### Density, minimum direct gap and volume per atom across a set of crystals that contain boron

We calculated the density, minimum direct gap and volume per atom of 7 crystals that contain boron with LDA, running the calculations in SIESTA. The table gathers the results. The mean atomic mass is listed for convenience. It is taken from the formula, not from the calculations.

| crystal | structure | density (g/cm³) | minimum direct gap (eV) | volume per atom (Å³) | mean atomic mass (u) |
|---|---|---|---|---|---|
| BN | wurtzite | 3.543 | 8.384 | 5.816 | 12 |
| Al3BN4 | Cmc2_1 | 3.415 | 3.898 | 8.983 | 18 |
| Al2BP3 | Imm2 | 2.570 | 0.977 | 16.979 | 26 |
| BAs | zinc blende | 5.249 | 3.369 | 13.561 | 43 |
| B2SbAs | R3m | 5.772 | 1.675 | 15.700 | 55 |
| AlGaBAs3 | P3m1 | 4.713 | 0.421 | 19.514 | 55 |
| GaBAs2 | R3m | 5.348 | 0.555 | 17.885 | 58 |

Of all the crystals listed, B2SbAs has the highest density and Al2BP3 the lowest density, with 5.772 g/cm³ and 2.570 g/cm³. Sort the rows by density and the mean atomic mass mostly climbs along with it, so a higher density usually means a higher mean atomic mass.

The trend breaks for BN and Al2BP3: BN has a higher density (3.543 g/cm³, against 2.570 g/cm³ for Al2BP3), but the mean atomic mass of BN is lower, at 12 u against 26 u. The atoms of Al2BP3 take up more room than those of BN, at 16.979 Å³ against 5.816 Å³. That is why Al2BP3 is less dense, even though its atoms are heavier.